# Computed densities of states near the Fermi level, crystals that contain nitrogen

The table lists densities of states near the Fermi level for 11 crystals that contain nitrogen, calculated with WC in FLEUR MaX-R8.1. Relaxation was done separately, with PBEsol, ahead of these calculations. Only the mean atomic mass is not computed here. It is derived from the formula.

```
crystal,mean atomic mass (u),DOS within 0.2 eV of the Fermi level (states/eV per atom)
ZrTiCN (P4/mmm),41,0.29
Nb2MoCN2 (P-6m2),54,0.31
ZrVN2 (P4/mmm),43,0.72
Li6BiN (P-6m2),33,0.05
Zr3CN2 (I4/mmm),52,0.27
Hf2TiNb2N5 (Immm),66,0.43
Zr2HfTi2N5 (R-3m),53,0.37
MoN (rock salt),55,0.81
ScZr2InN4 (Cmmm),50,0.24
Cr2WMoN4 (Pmm2),55,0.65
CdCo3N (Pm-3m),61,0.91
```

As a rule, though not without exceptions, a crystal with a higher mean atomic mass also has a higher density of states near the Fermi level. Not every pair follows this. For Nb2MoCN2 the mean atomic mass is 54 u, for ZrVN2 it is 43 u, yet the density of states near the Fermi level of Nb2MoCN2, at 0.31 states/eV per atom, is lower than the 0.72 states/eV per atom of ZrVN2. Of all entries, CdCo3N has the highest density of states near the Fermi level at 0.91 states/eV per atom, while Li6BiN has the lowest at 0.05 states/eV per atom.